Calculated values of density and mean nearest-neighbour distance follow for 12 crystals that contain molybdenum. Method: SevenNet-0. Program: SevenNet. The calculations do not give the mean atomic mass. The formula fixes it.

```
crystal              mean atomic mass (u)  density (g/cm³)  mean nearest-neighbour distance (Å)
CrMoB2 (I4_1md)                      42.4            7.463                                 2.03
MoO2 (P4_2/mnm)                      42.6            5.809                                 2.03
PtMo3 (Pm-3n)                       120.7           12.680                                 2.58
TiCo2MoSi2 (Pmn2_1)                  53.0            6.848                                 2.38
Ru3Mo2 (R-3m)                        99.0           11.121                                 2.71
W2Mo3 (C2/m)                        131.1           13.541                                 2.72
VMoN2 (P-6m2)                        43.7            7.676                                 2.10
Ba2NiMoO6 (Fm-3m)                    52.5            6.385                                 2.16
Sr2MoO4 (I4/mmm)                     47.9            5.314                                 2.16
CoNiMo2 (Pmmm)                       77.4            9.771                                 2.58
Co5Mo3 (R32)                         72.8            9.523                                 2.39
MoB3 (R-3m)                          32.1            5.763                                 1.88
```

Crystals with a larger mean nearest-neighbour distance mostly have a higher mean atomic mass as well. Compare Ru3Mo2 and PtMo3. Mean nearest-neighbour distance: 2.71 Å and 2.58 Å. Mean atomic mass: 99.0 u and 120.7 u. So Ru3Mo2 has the larger mean nearest-neighbour distance but the lower mean atomic mass. W2Mo3 has the largest mean nearest-neighbour distance in the table, at 2.72 Å. MoB3 has the smallest, at 1.88 Å.